Computed band gaps for crystals that contain germanium

This table brings together 9 crystals that contain germanium and their band gaps. The numbers come from vdW-DF calculations run in SIESTA. For the geometry, we relied on structures that had already been relaxed with rev-vdW-DF2. We did not calculate the mean atomic mass. It is simply worked out from the chemical formula.

```
crystal     structure  band gap (eV)  mean atomic mass (u)
Zn3GeO4           R3m           0.44                 41.60
Mg3GeO4            Cm           2.18                 26.19
HgGeS2          P-6m2           0.00                 84.34
Sc2Ge2Te5       P-3m1           0.69                 97.02
Si4Ge3SnC2        R3m           0.00                 47.30
GeF2             Pnma           4.26                 36.88
Si3GeC4          Pmm2           0.00                 25.62
GeSn3O4            Cm           1.48                 61.59
TaSi4Ge3C2        R3m           0.00                 53.52
```

We looked for a connection between the band gap and the mean atomic mass in these data, but there is no clear one. If we split the table, the 3 crystals that contain carbon come to a mean band gap of 0.00 eV, against 1.51 eV for all others.